## Calculated longitudinal speed of sound, density and maximum zone-centre phonon frequency without LO shift of crystals that contain silver

This table lists 16 crystals that contain silver together with their longitudinal speed of sound, density and maximum zone-centre phonon frequency without LO shift, each computed with PET-MAD-S 1.6+D3(BJ) as implemented in UPET 0.3.1.

| crystal | longitudinal speed of sound (km/s) | density (g/cm³) | max. phonon at Γ, no LO shift (cm⁻¹) |
|---|---|---|---|
| Ag4I3Cl (Pm-3m) | 3.0 | 6.59 | 128.51 |
| CdAg2SnTe4 (I-42m) | 3.1 | 5.95 | 177.65 |
| In2Ag2Te3Se (C2) | 3.2 | 5.92 | 193.77 |
| AgC2N3 (Cmcm) | 3.2 | 3.54 | 2329.74 |
| Li2AgPSe4 (I-42m) | 3.6 | 4.32 | 425.48 |
| YAgSe2 (P3m1) | 3.6 | 5.68 | 214.82 |
| LiAgH2 (Pmn2_1) | 3.6 | 4.68 | 1165.42 |
| AlCd2AgSe4 (I-42m) | 3.8 | 5.36 | 350.14 |
| AlGaAg2Se4 (I-4) | 3.8 | 5.37 | 348.71 |
| Al2Ag2TeSe3 (C2) | 3.8 | 5.15 | 353.02 |
| Ca2AgSb (Heusler) | 3.9 | 4.93 | 179.19 |
| Cu2AgPSe4 (I-42m) | 4.0 | 5.66 | 364.08 |
| GaCd2AgS4 (I-42m) | 4.3 | 4.78 | 342.94 |
| ScAg2SbS4 (P2/m) | 4.3 | 5.30 | 283.19 |
| YAgS2 (P3m1) | 4.3 | 4.71 | 326.47 |
| AlCd2AgS4 (I-42m) | 4.5 | 4.43 | 436.50 |

The highest maximum zone-centre phonon frequency without LO shift in the table belongs to AgC2N3 (2329.74 cm⁻¹), and the lowest to Ag4I3Cl (128.51 cm⁻¹). In broad terms, the density tends to be lower where the maximum zone-centre phonon frequency without LO shift is higher. One exception is Cu2AgPSe4 relative to Ca2AgSb. The maximum zone-centre phonon frequency without LO shift is 364.08 cm⁻¹ for Cu2AgPSe4 and 179.19 cm⁻¹ for Ca2AgSb, but the density of Cu2AgPSe4, 5.66 g/cm³, is higher than the 4.93 g/cm³ of Ca2AgSb.